## Crystals of the CsCl type: volume per atom and density

The table lists 8 crystals of the CsCl type with their volume per atom and density. Every value comes from my PBEsol+D3(BJ) calculations in the unnamed plane-wave code.

```
crystal	volume per atom (Å³)	density (g/cm³)
AlNi	11.3	6.3
TiCo	12.2	7.3
InPd	16.5	11.1
HfPd	17.2	13.7
TlCl	25.5	7.8
CaIn	25.8	5.0
PbTe	28.3	9.8
TlBr	28.4	8.3
```

The volume per atom ranges from 11.3 Å³ for AlNi up to 28.4 Å³ for TlBr. I looked for a trend between density and volume per atom, but the values look scattered. To get the density, I divide the mean atomic mass by the volume per atom. Taking mass in u and volume in Å³, the factor 1.6605 converts the result to g/cm³.